### Maximum shift of a host atom and outward shift of the neighbours, computed for point defects in crystals that contain selenium

We calculated maximum shift of a host atom and outward shift of the neighbours for 11 point defects in crystals that contain selenium with PBEsol, using the unnamed code, and put the results in the table below.

| crystal | crystal structure | defect | max. shift of a host atom (Å) | mean outward shift of neighbours (Å) |
|---|---|---|---|---|
| GaInSe2 | – | Se vacancy (next to 3 Ga), sheet, cell of 47 atoms | 0.407 | -0.2 |
| Sc2GeTe3Se | Imm2 | Se vacancy, cell of 34 atoms | 0.856 | 0.1 |
| GeSe2 | Fdd2 | Se vacancy (site 2 of 3), cell of 35 atoms | 1.044 | -0.3 |
| Mg2SnPbSe4 | Pmm2 | Sn-on-Mg antisite (site 1 of 2), cell of 32 atoms | 0.167 | 0.1 |
| GaCuHg2Se4 | I-42m | Cu-on-Ga antisite, cell of 32 atoms | 0.083 | -0.1 |
| Sn2SeS | R-3m | S vacancy, cell of 31 atoms | 0.248 | -0.1 |
| Pb2TeSe | P-1 | Pb-on-Se antisite, cell of 32 atoms | 0.149 | 0.1 |
| Zn3Te2Se | P3m1 | Se-on-Te antisite (site 2 of 4), cell of 36 atoms | 0.135 | -0.1 |
| CsSeO4 | I4_1/amd | Cs vacancy, cell of 23 atoms | 0.411 | 0.1 |
| Sc2Se3 | R-3 | Sc vacancy (site 2 of 3), cell of 39 atoms | 0.074 | 0.0 |
| MnCdSe2 | Cm | Mn-on-Cd antisite, cell of 32 atoms | 0.145 | -0.1 |

There's no obvious trend connecting outward shift of the neighbours with maximum shift of a host atom in these data. The range of maximum shift of a host atom runs from 0.074 Å for the Sc vacancy in Sc2Se3 up to 1.044 Å for the Se vacancy in GeSe2.